# Crystals of space group Fm-3m: computed band gap and lattice parameter a

Below are 6 crystals of space group Fm-3m with their band gap and lattice parameter a. The values were calculated with PBE+U, using Quantum ESPRESSO.

\begin{tabular}{lrr}
\hline
crystal & band gap (eV) & a (Å) \\
\hline
Ba2TiPbO6 & 1.2 & 8.3639 \\
SrTi2PbO6 & 2.3 & 7.9124 \\
Sr2TiPbO6 & 1.6 & 8.2189 \\
Ca2TiPbO6 & 1.9 & 8.1300 \\
Sr2TiSnO6 & 2.9 & 8.0627 \\
TiSnPb2O6 & 2.5 & 8.1042 \\
\hline
\end{tabular}

- Of the crystals in the table, Ba2TiPbO6 has the largest lattice parameter a, 8.3639 Å, and SrTi2PbO6 the smallest lattice parameter a, 7.9124 Å.
- Crystals with a larger band gap mostly have a smaller lattice parameter a, though not without exceptions.
- An exception is Sr2TiSnO6: its band gap is larger than that of SrTi2PbO6 (2.9 eV against 2.3 eV), yet its lattice parameter a is larger (8.0627 Å against 7.9124 Å).
- The 3 crystals that contain strontium have a mean lattice parameter a of 8.0647 Å. For the others the mean is 8.1994 Å.
- Down one group, with the rest of the formula fixed, the lattice parameter a rises at each step: Ca2TiPbO6 8.1300 Å, Sr2TiPbO6 8.2189 Å, Ba2TiPbO6 8.3639 Å.